For 14 nitrogen-doped crystals that contain carbon we give the maximum gap near the Fermi level, substitution energy and change in volume per atom. All values were computed with PBEsol using VASP.

| crystal | crystal structure | defect | max. gap near the Fermi level (eV) | substitution energy (eV) | change in volume (%) |
|---|---|---|---|---|---|
| TiSiC2 | P3m1 | N-doped, −1.5% biaxial strain in the (0001) plane, cell of 32 atoms | 0.939 | -2.8 | -0.458 |
| Al2CS | R3m | N-doped, cell of 28 atoms | 0.975 | -2.1 | -1.677 |
| Al4C3 | R-3m | N-doped, +1.5% biaxial strain in the (0001) plane, cell of 28 atoms | 1.393 | -1.7 | -1.026 |
| LiHC2O2 | P-1 | N-doped, cell of 36 atoms | 1.991 | -0.6 | 0.053 |
| GeSiC2 | P-4m2 | N-doped, cell of 32 atoms | 1.119 | -0.5 | -0.622 |
| Si5GeC6 | P3m1 | N-doped, cell of 48 atoms | 0.951 | -0.4 | -0.404 |
| SiSn5C6 | P31m | N-doped, cell of 36 atoms | 1.102 | -0.4 | 0.313 |
| Si4SnC5 | R3m | N-doped, cell of 30 atoms | 0.361 | -0.4 | -0.630 |
| SiC | Cmc2_1 | N-doped, +2% biaxial strain in the (11-20) plane, cell of 32 atoms | 1.508 | -0.2 | -0.377 |
| Si5SnC6 | R3 | N-doped, cell of 48 atoms | 2.271 | 0.3 | -0.183 |
| SiC5 | P3m1 | N-doped, +0.75% biaxial strain in the (0001) plane, cell of 54 atoms | 0.678 | 2.0 | -0.098 |
| C | P6_3/mmc | N-doped, cell of 48 atoms | 2.789 | 4.2 | -0.302 |
| MgCO3 | R-3c | N-doped, cell of 30 atoms | 3.271 | 4.5 | 0.923 |
| Al4CO4 | Cmc2_1 | N-doped, cell of 36 atoms | 2.769 | 5.0 | 0.543 |

At 5.0 eV, the substitution energy of N-doped Al4CO4 is the highest in the table. That of N-doped TiSiC2, -2.8 eV, is the lowest. On the whole, the change in volume per atom is larger where the substitution energy is higher. N-doped SiC and N-doped LiHC2O2 go against this: N-doped SiC has the higher substitution energy (-0.2 eV against -0.6 eV), yet its change in volume per atom is smaller (-0.377 % against 0.053 %). The tendency also fails for N-doped C and N-doped SiSn5C6. Although N-doped C has the higher substitution energy of the two (4.2 eV, against -0.4 eV for N-doped SiSn5C6), its change in volume per atom is smaller: -0.302 % as opposed to 0.313 %. Averaged over the 3 crystals that contain oxygen, the substitution energy is 3.0 eV, against -0.2 eV for the rest.